A table of crystals of space group Pmmm with their lattice parameter a and lattice parameter b

Calculations with WC in GPAW 26.7.0 give the lattice parameter a and lattice parameter b for the 14 crystals of space group Pmmm in the table below.

| crystal | a (Å) | b (Å) |
|---|---|---|
| InCuAgPt | 3.91 | 3.9332 |
| FeNiPdPt | 3.63 | 3.8025 |
| AlCuAgPt | 3.61 | 3.8610 |
| Y3InN4 | 3.41 | 4.8282 |
| TaNbW2 | 3.21 | 4.5369 |
| TaW2Mo | 3.18 | 4.4815 |
| TiTaW2 | 3.17 | 4.4930 |
| TiAlCoMo | 3.16 | 4.0562 |
| TaVW2 | 3.15 | 4.4498 |
| Al3InN4 | 2.97 | 4.2602 |
| Nb2AlCu | 2.83 | 4.0016 |
| TaCuAgPt | 2.82 | 4.6453 |
| Cu3Pt | 2.69 | 3.5403 |
| Cu3Ru | 2.49 | 3.7147 |

The lattice parameter a ranges from 2.49 Å for Cu3Ru up to 3.91 Å for InCuAgPt. We find no clear connection between the lattice parameter b and the lattice parameter a of these crystals.